**Computed effective electron mass and band gap across crystals of space group I-42m that contain oxygen**

For this screening we calculated the effective electron mass and band gap of 6 crystals of space group I-42m that contain oxygen using PBE as implemented in VASP, and the results are collected in the table. Structural relaxation was done in a separate step with PBEsol, ahead of these calculations. The mean atomic mass listed for each crystal is fixed by its formula and is not an outcome of the calculations.

| crystal | electron mass (mₑ) | band gap (eV) | mean atomic mass (u) |
|---|---|---|---|
| TiAl2PbO6 | 1.44 | 0.85 | 40.5 |
| Zr3TiO8 | 2.80 | 3.40 | 37.5 |
| BaSrHf2O6 | 0.64 | 3.97 | 67.8 |
| BaSrZr2O6 | 0.72 | 3.60 | 50.3 |
| LaYAl2O6 | 0.65 | 3.70 | 37.8 |
| HfAl2PbO6 | 1.01 | 2.41 | 53.6 |

The effective electron mass spans from 0.64 mₑ for BaSrHf2O6 up to 2.80 mₑ for Zr3TiO8. The band gap and the effective electron mass pull in opposite directions. A larger band gap usually means a smaller effective electron mass. An exception to this trend shows up with Zr3TiO8 and TiAl2PbO6. Although Zr3TiO8 has the larger band gap of the two (3.40 eV against 0.85 eV), its effective electron mass is larger, at 2.80 mₑ against 1.44 mₑ.